## Computed values of maximum gap near the Fermi level and maximum shift of a host atom: point defects in crystals that contain phosphorus

For each of 7 point defects in crystals that contain phosphorus, the table gives maximum gap near the Fermi level and maximum shift of a host atom. The values come from calculations with r2SCAN+D3(BJ)-ATM, carried out in the unnamed code.

```
crystal	crystal structure	defect	max. gap near the Fermi level (eV)	max. shift of a host atom (Å)
SrCaCd4P4	C2/m	P vacancy (next to 2 Ca, 4 Cd and 1 Sr), cell of 29 atoms	0.68	0.38
Al2InP3	P3m1	P vacancy (next to 1 Al and 3 In), −2.4% biaxial strain in the (0001) plane, cell of 23 atoms	0.66	0.37
Cu4SnP10	R3m	Cu vacancy (3-fold site), cell of 29 atoms	0.68	0.11
AlP	wurtzite	Al vacancy, cell of 47 atoms	1.64	0.03
GaIn5Sb2P4	C222	In vacancy (site 3 of 3), cell of 23 atoms	0.45	0.23
ZrPCl	P3m1	Cl vacancy, +2.4% biaxial strain in the (0001) plane, cell of 26 atoms	1.33	0.13
Ga3AsP2	Cm	Li interstitial, cell of 37 atoms	1.71	0.07
```

The Al vacancy in AlP has the smallest maximum shift of a host atom in the table, at 0.03 Å. The largest maximum shift of a host atom, 0.38 Å, is found for the P vacancy in SrCaCd4P4. The table shows a tendency for the maximum shift of a host atom to be smaller in crystals whose maximum gap near the Fermi level is larger. An exception is the P vacancy in SrCaCd4P4: its maximum gap near the Fermi level is larger than that of the In vacancy in GaIn5Sb2P4 (0.68 eV against 0.45 eV), but its maximum shift of a host atom is larger (0.38 Å against 0.23 Å).